The table lists change in volume per atom, distance to the site's neighbours and substitution energy for 11 phosphorus-doped crystals, calculated with SevenNet-0 in SevenNet 0.13.0.

| crystal | crystal structure | defect | change in volume (%) | mean distance to neighbours (Å) | substitution energy (eV) |
|---|---|---|---|---|---|
| PtIrO4 | P-42_1m | P-doped, cell of 24 atoms | 2.86 | 2.1601 | 3.218 |
| GaAs | wurtzite | P-doped, cell of 36 atoms | -0.79 | 2.4135 | -0.161 |
| Zn3CdO4 | P3m1 | P-doped, cell of 32 atoms | 3.55 | 2.2881 | 3.758 |
| Th2SeN2 | I4/mmm | P-doped, cell of 25 atoms | -1.19 | 3.7701 | 2.095 |
| HfTi4N5 | C2/m | P-doped, cell of 30 atoms | 3.28 | 2.3628 | 3.086 |
| IrO2 | P4_2/mnm | P-doped, cell of 24 atoms | 2.88 | 2.1646 | 3.398 |
| Mg3Nb6O11 | P-3m1 | P-doped, cell of 40 atoms | 1.66 | 2.3982 | 4.904 |
| GeO2 | P4_2/mnm | P-doped, cell of 24 atoms | 8.03 | 2.1705 | 6.133 |
| ZrHfGe2O8 | I-4 | P-doped, cell of 24 atoms | 9.12 | 1.7806 | 6.488 |
| Ge | diamond | P-doped, cell of 54 atoms | -0.42 | 2.4295 | -0.011 |
| SiC | wurtzite | P-doped, cell of 36 atoms | -0.22 | 1.8611 | 1.035 |

The substitution energy ranges from -0.161 eV for P-doped GaAs to 6.488 eV for P-doped ZrHfGe2O8. Crystals with a larger change in volume per atom tend to have a higher substitution energy as well, though not in every case. The comparison of P-doped HfTi4N5 with P-doped Mg3Nb6O11 runs against the tendency: the change in volume per atom of P-doped HfTi4N5 is larger (3.28 % against 1.66 %), whereas its substitution energy is lower (3.086 eV against 4.904 eV). The comparison of P-doped Ge with P-doped Th2SeN2 also runs against the tendency. The change in volume per atom of P-doped Ge is larger (-0.42 % versus -1.19 %), but its substitution energy is lower (-0.011 eV versus 2.095 eV). Only neutral defects are considered, and their energies are defined for exchange of atoms with the pure elements.